**Gap between filled and empty levels and maximum atomic spin moment across point defects in crystals that contain strontium**

Each row is one of 11 point defects in crystals that contain strontium, with its gap between filled and empty levels and maximum atomic spin moment as calculated with PBE in VASP. These calculations start from structures relaxed earlier with another method, namely PBEsol.

| crystal | crystal structure | defect | gap between filled and empty levels (eV) | max. spin moment of an atom (μB) |
|---|---|---|---|---|
| BaSr2O3 | P-3m1 | Sr vacancy, cell of 23 atoms | 0.000 | 0.2 |
| Ba3Sr3P4O16 | C2/m | Cl-doped, cell of 26 atoms | 1.092 | 0.3 |
| Sr2NCl | R-3m | C-doped, +1% biaxial strain in the (0001) plane, cell of 28 atoms | 0.301 | 0.3 |
| BaSrBrN | R3m | C-doped, cell of 28 atoms | 0.308 | 0.3 |
| SrBi2Te4 | – | Bi vacancy, sheet, cell of 27 atoms | 0.250 | 0.4 |
| SrCrO4 | P2_1/c | Y-doped, cell of 24 atoms | 0.000 | 0.5 |
| SrTiO3 | P4/mmm | 16.7% N, +1% biaxial strain in the (001) plane | 0.000 | 0.5 |
| SrCaF4 | R-3m | In-doped, −1.5% biaxial strain in the (0001) plane, cell of 24 atoms | 0.147 | 0.5 |
| SrSb2O6 | P-31m | Sb vacancy, cell of 26 atoms | 0.360 | 0.6 |
| Sr2LaRuO6 | R-3 | Hf-doped, cell of 40 atoms | 0.000 | 1.9 |
| Sr2MnO4 | I4/mmm | O interstitial, cell of 29 atoms | 0.426 | 2.5 |

Here the maximum atomic spin moment doesn't say much about the gap between filled and empty levels, and the two don't line up in any clear way. Averaging the gap between filled and empty levels over the 3 crystals that contain barium gives 0.467 eV. Over the others it gives 0.185 eV.